All values below come from SevenNet-l3i5 calculations in SevenNet and give the outward shift of the neighbours and maximum shift of a host atom of 16 point defects in crystals that contain gallium.

```
crystal,crystal structure,defect,mean outward shift of neighbours (Å),max. shift of a host atom (Å)
Ga5InAsP5,P3m1,"Ga-on-As antisite, cell of 48 atoms",-0.02,0.05
Sc3Al4GaN8,Cm,"Al vacancy (site 1 of 4), cell of 31 atoms",0.53,0.96
Ga5As4P,R3m,"As-on-Ga antisite (site 4 of 5), cell of 30 atoms",0.07,0.08
Al2GaN3,P6_3mc,"N vacancy (next to 3 Al and 1 Ga), cell of 47 atoms",-0.08,0.33
AlGa2As3,Cmc2_1,"Al-on-As antisite (next to 1 Al and 3 Ga), cell of 24 atoms",0.05,0.07
AlGa3Sb3As,R3m,"Al-on-Sb antisite (site 2 of 3), cell of 32 atoms",-0.08,0.09
GaAl3N4,P3m1,"Al vacancy (site 1 of 3), +3% biaxial strain in the (0001) plane, cell of 31 atoms",0.28,0.29
Ga4AsP3,R-3m,"Ga-on-P antisite, cell of 32 atoms",0.05,0.09
Ga7Pd3,Im-3m,"Ga-on-Pd antisite, cell of 40 atoms",0.08,0.16
ScAlGa2O6,Cm,"O vacancy (next to 1 Ga), cell of 29 atoms",-0.55,0.62
Al2Ga2SbAs2P,Fmm2,"Ga vacancy, cell of 31 atoms",-0.24,0.43
AlGaO3,Cm,"Al vacancy (4-fold site), cell of 29 atoms",0.17,0.23
Al5GaN6,Cm,"Ga-on-Al antisite (site 3 of 5), cell of 36 atoms",0.05,0.06
ScGaO3,Cm,"O vacancy (next to 1 Ga and 3 Sc), cell of 29 atoms",-0.03,0.34
Ga3AlN4,P-43m,"Ga-on-Al antisite, cell of 32 atoms",0.05,0.05
Al5GaP6,Cm,"Ga-on-Al antisite (site 3 of 5), cell of 48 atoms",0.02,0.02
```

- The table shows no consistent connection between outward shift of the neighbours and maximum shift of a host atom.
- The mean outward shift of the neighbours is 0.17 Å for the 5 crystals that contain nitrogen and -0.04 Å for all others.
- The outward shift of the neighbours ranges from -0.55 Å for the O vacancy in ScAlGa2O6 to 0.53 Å for the Al vacancy in Sc3Al4GaN8.